Mean nearest-neighbour distance and band gap of crystals of space group P2_1

The 12 crystals of space group P2_1 in the table come with their mean nearest-neighbour distance and band gap. These are r2SCAN results from VASP.

```
crystal     mean nearest-neighbour distance (Å)  band gap (eV)
MgAlPt2                                    2.58            0.0
Zr2HfTiSi4                                 2.55            0.0
RuMoGe2                                    2.47            0.0
KAgGeS3                                    2.41            2.4
NiPdSi2                                    2.39            0.0
Al2CoNi                                    2.38            0.0
NaAgGeS3                                   2.34            1.9
LiAgGeS3                                   2.28            2.1
HfTiO4                                     1.99            2.9
TaAlO4                                     1.90            3.4
WTeO6                                      1.85            1.0
Na2PHO4                                    1.59            5.7
```

Along LiAgGeS3 2.1 eV, NaAgGeS3 1.9 eV, KAgGeS3 2.4 eV, the steps down the group do not all shift the band gap the same way. The band gap and the mean nearest-neighbour distance tend to move in opposite directions.

An example against the trend: KAgGeS3 has a band gap of 2.4 eV, WTeO6 one of 1.0 eV. The mean nearest-neighbour distance of KAgGeS3 is 2.41 Å, which is larger than 1.85 Å for WTeO6. 4 crystals in the table contain oxygen. Their mean band gap is 3.2 eV, compared with 0.8 eV for the remaining ones.